Crystals of four elements: computed formation energy and maximum zone-centre phonon frequency without LO shift

This entry collects formation energy and maximum zone-centre phonon frequency without LO shift of 14 crystals of four elements, each obtained with r2SCAN in the unnamed plane-wave code.

```
crystal             formation energy (eV/atom)  max. phonon at Γ, no LO shift (cm⁻¹)
Sr2NbAlO6 (Fm-3m)                       −3.298                                848.91
ScAlBi2O6 (P-6m2)                       −2.250                                813.59
LaLu2YO6 (P4/mmm)                       −3.239                                800.88
ZnCdSnO4 (Pmma)                         −1.615                                696.90
BaCaNb2O6 (P4/mmm)                      −3.051                                672.32
TaNbCN (Pmm2)                           −0.835                                630.23
KNa2AuO2 (I4mm)                         −1.188                                585.88
Zr4Al2CN (P-3m1)                        −0.992                                570.99
ZnAu2SiS4 (Pmn2_1)                      −0.449                                514.96
Ga8As4P3N (R3m)                         −0.376                                432.61
Ga3In2As2P3 (R3m)                       −0.406                                368.57
In6SbAs2P3 (P31m)                       −0.327                                309.78
Zn2CdHgTe4 (R3m)                        −0.449                                183.34
Cs2LiSbI6 (Fm-3m)                       −1.300                                177.92
```

The maximum zone-centre phonon frequencies without LO shift span 177.92 cm⁻¹ (Cs2LiSbI6) to 848.91 cm⁻¹ (Sr2NbAlO6). The formation energy tends to run against the maximum zone-centre phonon frequency without LO shift: a higher maximum zone-centre phonon frequency without LO shift usually comes with a lower formation energy. Compare ZnAu2SiS4 with Cs2LiSbI6: the maximum zone-centre phonon frequency without LO shift is 514.96 cm⁻¹ against 177.92 cm⁻¹, while the formation energy is −0.449 eV/atom against −1.300 eV/atom, so the formation energy of ZnAu2SiS4 is higher despite its higher maximum zone-centre phonon frequency without LO shift.